**Table of minimum direct gaps for crystals that contain calcium**

The minimum direct gaps shown here for 9 crystals that contain calcium come from PBEsol calculations run in GPAW 26.7.0. For the structures, we relied on a prior relaxation with PBE. Unlike the other columns, the mean atomic mass is simply worked out from each formula.

| crystal | structure | minimum direct gap (eV) | mean atomic mass (u) |
|---|---|---|---|
| Ca2SnPbO6 | Pmm2 | 0.71 | 50 |
| Na5SrCaP3 | I-4m2 | 0.77 | 34 |
| CaTi2PbO6 | I-42m | 1.89 | 44 |
| Ba2CaMoO6 | Fm-3m | 2.07 | 51 |
| CaBi2O4 | R3m | 2.09 | 75 |
| BaCaYBiO6 | F-43m | 2.09 | 57 |
| Ca2TiSnO6 | P4/mmm | 2.42 | 34 |
| Ca2SbPO6 | Fm-3m | 3.08 | 33 |
| CsCaBr3 | P6_3/mmc | 4.07 | 83 |

- There is no clear connection between the minimum direct gap and the mean atomic mass for these crystals.
- CsCaBr3 comes out on top for minimum direct gap with 4.07 eV, while Ca2SnPbO6 sits at the bottom with 0.71 eV.
- Compare Ba2CaMoO6 and CaBi2O4: almost the same minimum direct gap, at 2.07 eV and 2.09 eV, but a mean atomic mass of 51 u against 75 u.